This table collects calculated density and formation energy for 10 crystals of space group P3m1, obtained with PBE in VASP 6.6.1.

| crystal | density (g/cm³) | formation energy (eV/atom) |
|---|---|---|
| GaBiN2 | 7.7 | 0.3322 |
| VGaGe2 | 5.9 | 0.2660 |
| Si5Sn7 | 4.6 | 0.1705 |
| CdAg2Sn | 8.6 | 0.0566 |
| InNiPdSn | 8.0 | -0.0151 |
| B3P2N | 3.0 | -0.2307 |
| PdPtSbAs | 10.5 | -0.3403 |
| BeCd3Se2S2 | 4.8 | -0.5930 |
| La2Au2GeSn | 9.4 | -0.8655 |
| ZrNbSiO6 | 5.7 | -2.3996 |

For these crystals, knowing the density says little about the formation energy.